To get a feel for how such data can be read, we start from a table of 19 crystals of three elements. Their volume per atom and minimum direct gap were calculated with RPBE in SIESTA. One column needs no calculation at all: the mean atomic mass comes straight from the formula of each crystal.

| crystal | structure | volume per atom (Å³) | minimum direct gap (eV) | mean atomic mass (u) |
|---|---|---|---|---|
| Al2GaSb3 | P3m1 | 31.23 | 0.41 | 81 |
| TaIrO4 | P2_1/c | 11.79 | 0.40 | 73 |
| HfWO5 | Pm | 14.25 | 1.01 | 63 |
| Mg2HgS3 | P6_3mc | 25.26 | 1.39 | 58 |
| ZnCdO2 | P3m1 | 14.76 | 0.25 | 52 |
| KSbO2 | R-3m | 17.93 | 1.40 | 48 |
| SrSb2O6 | P-31m | 15.85 | 2.65 | 47 |
| BaTiO3 | R3m | 13.95 | 3.31 | 47 |
| BaTiO3 | cubic perovskite | 13.34 | 1.87 | 47 |
| SrZrO3 | cubic perovskite | 14.91 | 3.59 | 45 |
| YGa3N4 | Pm | 13.75 | 1.38 | 44 |
| Sc2InN3 | Immm | 12.35 | 1.66 | 41 |
| SrTiO3 | cubic perovskite | 12.47 | 2.18 | 37 |
| Sc3InO6 | R3 | 12.60 | 3.67 | 35 |
| AlGaO3 | C2/m | 10.65 | 3.09 | 29 |
| KCaF3 | cubic perovskite | 18.85 | 6.44 | 27 |
| ZrSi2O6 | C222 | 17.67 | 5.26 | 27 |
| Ti3SiO8 | Cmmm | 10.17 | 1.53 | 25 |
| NaCaF3 | cubic perovskite | 17.98 | 5.31 | 24 |

If we sort the table by minimum direct gap, KCaF3 comes out on top with 6.44 eV, and ZnCdO2 sits at the bottom with 0.25 eV. There is a clear inverse trend between the mean atomic mass and the minimum direct gap. On the whole, the crystals with a higher mean atomic mass show a smaller minimum direct gap. An exception can be found in SrZrO3 and Ti3SiO8. With 45 u, SrZrO3 has a higher mean atomic mass than Ti3SiO8 with 25 u, yet its minimum direct gap (3.59 eV) is larger than the minimum direct gap of Ti3SiO8 (1.53 eV).

It is common for RPBE to give slightly larger volumes than measured, which in turn makes the densities slightly too low.